## Density of states near the Fermi level and work function for a set of films with (11-20) faces

Below are density of states near the Fermi level and work function for 10 films with (11-20) faces, as obtained from calculations with PBEsol in SIESTA. Structures used here come from an earlier relaxation with PBE.

```
crystal        crystal structure    film  DOS within 0.2 eV of the Fermi level (states/eV per atom)  work function (eV)
Si6SnC(11-20)                R3m  11.3 Å                                                      0.275                 4.2
Nb2CN(11-20)                R-3m   7.9 Å                                                      0.396                 3.6
WSiC2(11-20)                 R3m   9.3 Å                                                      0.400                 4.5
NbP(11-20)               WC type  10.0 Å                                                      0.561                 3.9
MoN(11-20)              P6_3/mmc   7.2 Å                                                      0.606                 4.0
LaI(11-20)             NiAs type   9.9 Å                                                      0.820                 2.2
LiHfGa(11-20)              P-6m2  11.0 Å                                                      0.986                 3.7
Re(11-20)                    hcp   6.9 Å                                                      0.996                 4.2
FeSb(11-20)            NiAs type   8.0 Å                                                      1.410                 4.3
LaY(11-20)                   R3m   3.7 Å                                                      2.546                 1.9
```

Of all entries, WSiC2(11-20) shows the largest work function (4.5 eV) and LaY(11-20) the smallest (1.9 eV). No clear relation between density of states near the Fermi level and work function is seen in this table.